Below are 6 crystals that contain cadmium. The effective hole mass, band gap and effective electron mass in the table come from PBE calculations run in FLEUR MaX-R8.1. These runs start from structures that had already been relaxed with PBEsol. Unlike the other columns, the mean atomic mass comes from the formula, not from the calculations.

```
crystal,structure,hole mass (mₑ),mean atomic mass (u),band gap (eV),electron mass (mₑ)
CdPbS2,R-3m,0.51,96,0.8,0.233
CdSe,zinc blende,0.16,96,0.6,0.060
ZnCdSe2,P3m1,0.22,84,0.8,0.081
Cs2CdPbF6,Fm-3m,0.86,70,3.7,0.673
MgZn2CdSe2S2,Cm,0.37,61,1.7,0.150
BeCdF4,Cmmm,1.45,33,3.9,0.532
```

There is a tendency for the band gap to be larger where the effective hole mass is larger. CdPbS2 has a larger effective hole mass than MgZn2CdSe2S2 (0.51 mₑ vs. 0.37 mₑ), yet the band gap of CdPbS2 is smaller: 0.8 eV vs. 1.7 eV. The mean band gap is 1.0 eV among the 3 crystals that contain selenium and 2.8 eV among the others.